## Calculated maximum zone-centre phonon frequency without LO shift, elastic constant C13, minimum optical phonon frequency and elastic constant C12 of crystals that contain phosphorus

We calculated the maximum zone-centre phonon frequency without LO shift, elastic constant C13, minimum optical phonon frequency and elastic constant C12 of 14 crystals that contain phosphorus with PET-OMAD-S in UPET, and the table summarizes the results.

```json
[
  {"crystal": "CdRuSbP (R3m)", "max. phonon at Γ, no LO shift (cm⁻¹)": 439, "C13 (GPa)": 42.19, "min. optical phonon at Γ (cm⁻¹)": 19, "C12 (GPa)": 168.9},
  {"crystal": "La2PN (R-3m)", "max. phonon at Γ, no LO shift (cm⁻¹)": 399, "C13 (GPa)": 70.36, "min. optical phonon at Γ (cm⁻¹)": -67, "C12 (GPa)": 83.9},
  {"crystal": "Al2InP2N (I-4m2)", "max. phonon at Γ, no LO shift (cm⁻¹)": 483, "C13 (GPa)": 81.88, "min. optical phonon at Γ (cm⁻¹)": 56, "C12 (GPa)": 63.0},
  {"crystal": "Al2AsP (I-42d)", "max. phonon at Γ, no LO shift (cm⁻¹)": 419, "C13 (GPa)": 58.94, "min. optical phonon at Γ (cm⁻¹)": 99, "C12 (GPa)": 58.2},
  {"crystal": "AlIn4BP6 (P3m1)", "max. phonon at Γ, no LO shift (cm⁻¹)": 669, "C13 (GPa)": 46.20, "min. optical phonon at Γ (cm⁻¹)": 36, "C12 (GPa)": 57.9},
  {"crystal": "Al4AsP3 (R3m)", "max. phonon at Γ, no LO shift (cm⁻¹)": 450, "C13 (GPa)": 43.19, "min. optical phonon at Γ (cm⁻¹)": 64, "C12 (GPa)": 52.3},
  {"crystal": "Mg3Cu2P2S (P4/mmm)", "max. phonon at Γ, no LO shift (cm⁻¹)": 359, "C13 (GPa)": 55.56, "min. optical phonon at Γ (cm⁻¹)": 84, "C12 (GPa)": 49.7},
  {"crystal": "Al6As5P (P3m1)", "max. phonon at Γ, no LO shift (cm⁻¹)": 434, "C13 (GPa)": 36.95, "min. optical phonon at Γ (cm⁻¹)": 44, "C12 (GPa)": 45.4},
  {"crystal": "AlGa3SbP3 (R3m)", "max. phonon at Γ, no LO shift (cm⁻¹)": 398, "C13 (GPa)": 35.34, "min. optical phonon at Γ (cm⁻¹)": 76, "C12 (GPa)": 45.1},
  {"crystal": "Ga2InBiP2 (P3m1)", "max. phonon at Γ, no LO shift (cm⁻¹)": 344, "C13 (GPa)": 34.53, "min. optical phonon at Γ (cm⁻¹)": 34, "C12 (GPa)": 41.7},
  {"crystal": "Ba2Hf2P3Cl3 (P-6m2)", "max. phonon at Γ, no LO shift (cm⁻¹)": 315, "C13 (GPa)": 18.89, "min. optical phonon at Γ (cm⁻¹)": 12, "C12 (GPa)": 33.0},
  {"crystal": "Zn2PbSbP (P4mm)", "max. phonon at Γ, no LO shift (cm⁻¹)": 223, "C13 (GPa)": 40.84, "min. optical phonon at Γ (cm⁻¹)": 25, "C12 (GPa)": 28.6},
  {"crystal": "BaHg2AsP (P4mm)", "max. phonon at Γ, no LO shift (cm⁻¹)": 245, "C13 (GPa)": 27.43, "min. optical phonon at Γ (cm⁻¹)": 24, "C12 (GPa)": 20.9},
  {"crystal": "Cs4HgP2 (R-3m)", "max. phonon at Γ, no LO shift (cm⁻¹)": 322, "C13 (GPa)": 8.02, "min. optical phonon at Γ (cm⁻¹)": 30, "C12 (GPa)": 10.4}
]
```

Crystals with a higher maximum zone-centre phonon frequency without LO shift mostly have a higher elastic constant C12 as well, though this is a tendency and not a strict rule. Al4AsP3 and La2PN go against this trend. Al4AsP3 has the higher maximum zone-centre phonon frequency without LO shift of the two (450 cm⁻¹ against 399 cm⁻¹), yet its elastic constant C12 (52.3 GPa) is lower than that of La2PN (83.9 GPa). The phonon table uses negative numbers to denote imaginary frequencies. Where one occurs, the conclusion is that the structure is not stable in the form given.